I used Quantum ESPRESSO with PBE to calculate the substitution energy and maximum gap near the Fermi level of 9 oxygen-doped crystals. The table collects the results.

```
crystal	crystal structure	defect	substitution energy (eV)	max. gap near the Fermi level (eV)
BN	wurtzite	O-doped, cell of 36 atoms	3.12	5.1
Cs3AlF6	Fm-3m	O-doped, cell of 40 atoms	4.16	4.5
Si3N4	P6_3/m	O-doped, cell of 42 atoms	1.14	4.0
Ca2HN	P-3m1	O-doped, cell of 36 atoms	-3.16	1.6
GaN	Cmc2_1	O-doped, +1.5% biaxial strain in the (11-20) plane, cell of 32 atoms	-0.99	1.3
Sc2InN3	P-3m1	O-doped, cell of 24 atoms	-2.44	1.1
Ga5InN6	Cm	O-doped, cell of 36 atoms	-1.53	1.0
Sc4InN5	C2/m	O-doped, cell of 30 atoms	-2.76	0.8
Y2ScAlN4	R-3m	O-doped, cell of 32 atoms	-3.09	0.4
```

The substitution energy tends to grow with the maximum gap near the Fermi level, with some exceptions. I note O-doped Ca2HN and O-doped Ga5InN6 as one departure from the rule. The maximum gap near the Fermi level of O-doped Ca2HN (1.6 eV) is larger than that of O-doped Ga5InN6 (1.0 eV), and still its substitution energy, -3.16 eV, is lower than -1.53 eV. The 3 crystals that contain scandium have a mean maximum gap near the Fermi level of 0.8 eV, the others one of 2.9 eV. The defects carry no charge, and each energy assumes that atoms are exchanged with the pure elements.